### Elastic constant C12, maximum zone-centre phonon frequency without LO shift, transverse speed of sound and shear modulus of crystals of four elements

This table contains calculated values of elastic constant C12, maximum zone-centre phonon frequency without LO shift, transverse speed of sound and shear modulus for 13 crystals of four elements. All calculations were done in UPET using PET-OMAD-S.

| crystal | structure | C12 (GPa) | max. phonon at Γ, no LO shift (cm⁻¹) | transverse speed of sound (km/s) | shear modulus (GPa) |
|---|---|---|---|---|---|
| Ti2MoCN2 | I4/mmm | 238.09 | 603.5 | 4.83 | 155.10 |
| B5As2PN2 | R3m | 177.60 | 1089.9 | 4.47 | 86.94 |
| ZrHfNb2N4 | P-6m2 | 165.69 | 629.5 | 3.77 | 138.00 |
| VBi2PO8 | I-4 | 134.52 | 908.8 | 2.46 | 43.13 |
| HfVWC2 | R3m | 114.79 | 678.2 | 3.16 | 123.19 |
| AlGaAg2Se4 | I-4 | 53.89 | 337.9 | 1.61 | 14.09 |
| Li2WGeO6 | R-3 | 53.18 | 888.1 | 4.01 | 102.36 |
| In3SbPN | P3m1 | 51.73 | 507.0 | 1.83 | 19.34 |
| AgSbTeSe | R3m | 47.24 | 152.9 | 1.68 | 20.56 |
| Mg2SiGeSe6 | R3 | 44.65 | 342.4 | 2.44 | 28.68 |
| TlCd2AgSe4 | I-42m | 43.17 | 189.5 | 1.57 | 15.53 |
| GeSn2Se2S | P3m1 | 24.95 | 200.8 | 1.85 | 19.82 |
| Sr6BiAsN2 | Fm-3m | 9.17 | 415.5 | 2.86 | 42.59 |

There is a tendency for the shear modulus to be higher in crystals whose transverse speed of sound is higher. The trend is broken by B5As2PN2 and ZrHfNb2N4. With 4.47 km/s, B5As2PN2 has a higher transverse speed of sound than ZrHfNb2N4 with 3.77 km/s, but the shear modulus of B5As2PN2 (86.94 GPa) is lower than that of ZrHfNb2N4 (138.00 GPa). Ti2MoCN2 has the highest transverse speed of sound (4.83 km/s) and TlCd2AgSe4 the lowest (1.57 km/s).